Here we give the longitudinal speed of sound, elastic constant C12 and Debye temperature of 10 crystals of space group R-3m. The values come from PET-OMat-S calculations in UPET 0.3.1.

<table>
<tr><th>crystal</th><th>longitudinal speed of sound (km/s)</th><th>C12 (GPa)</th><th>elastic Debye temperature (K)</th></tr>
<tr><td>KLi6Sc</td><td>4.1</td><td>9</td><td>235.4</td></tr>
<tr><td>Ce2AsN</td><td>4.7</td><td>64</td><td>309.6</td></tr>
<tr><td>Ti2Ni3S2</td><td>5.8</td><td>87</td><td>410.5</td></tr>
<tr><td>Zr2PN</td><td>7.1</td><td>110</td><td>545.7</td></tr>
<tr><td>GaFe6Si</td><td>5.6</td><td>112</td><td>423.9</td></tr>
<tr><td>ZnGeN2</td><td>6.4</td><td>113</td><td>488.4</td></tr>
<tr><td>AgAu4</td><td>2.9</td><td>119</td><td>104.1</td></tr>
<tr><td>FePd</td><td>5.0</td><td>122</td><td>351.0</td></tr>
<tr><td>Ta7Cu6</td><td>4.4</td><td>151</td><td>301.1</td></tr>
<tr><td>Hf3RuN4</td><td>6.0</td><td>165</td><td>507.6</td></tr>
</table>

No clear pattern connects the elastic constant C12 with the Debye temperature in this table. Of all crystals here, Hf3RuN4 has the highest elastic constant C12. Its value is 165 GPa. The lowest elastic constant C12 belongs to KLi6Sc, with 9 GPa.